# Computed elastic constant C12 and shear modulus of crystals that contain aluminium

Below are 15 crystals that contain aluminium. Their elastic constant C12 and shear modulus come from PBE calculations carried out in VASP.

| crystal | structure | C12 (GPa) | shear modulus (GPa) |
|---|---|---|---|
| Al4As3P | I-42m | 51.9 | 41.5 |
| Al4RhIr3 | Im-3m | 169.7 | 103.0 |
| AlFe3 | Fm-3m | 158.4 | 63.5 |
| TiAlCo2 | P4/mmm | 87.5 | 90.6 |
| GaAlAs2 | P3m1 | 41.5 | 39.3 |
| Al4GaP5 | I-4m2 | 30.9 | 47.9 |
| Al3Ni2Rh | P-3m1 | 124.9 | 50.3 |
| CaAl2 | cubic Laves | 28.3 | 42.4 |
| Al2GaP3 | P3m1 | 48.8 | 48.4 |
| HfAl2 | cubic Laves | 51.1 | 93.3 |
| Ga3AlN4 | Pm-3m | 162.6 | 152.5 |
| Al2GaInN4 | P-42m | 130.7 | 92.2 |
| Ti2Al3 | R-3m | 59.2 | 53.7 |
| Al3Co | Cu3Au type | 88.1 | 59.4 |
| Al4Co3Rh | Im-3m | 130.0 | 106.9 |

The elastic constant C12 ranges from 28.3 GPa for CaAl2 to 169.7 GPa for Al4RhIr3. Crystals with a higher shear modulus mostly have a higher elastic constant C12 as well. The tendency does not hold for HfAl2 and Al3Ni2Rh. Although HfAl2 has the higher shear modulus, 93.3 GPa compared with 50.3 GPa, its elastic constant C12 of 51.1 GPa is lower than the 124.9 GPa of Al3Ni2Rh. Averaged over the 3 crystals that contain rhodium, the elastic constant C12 is 141.5 GPa. For the remaining crystals the mean is 78.2 GPa. HfAl2 and Al2GaInN4 show that a similar shear modulus need not mean a similar elastic constant C12. The shear moduli are 93.3 GPa and 92.2 GPa, the elastic constants C12 51.1 GPa and 130.7 GPa.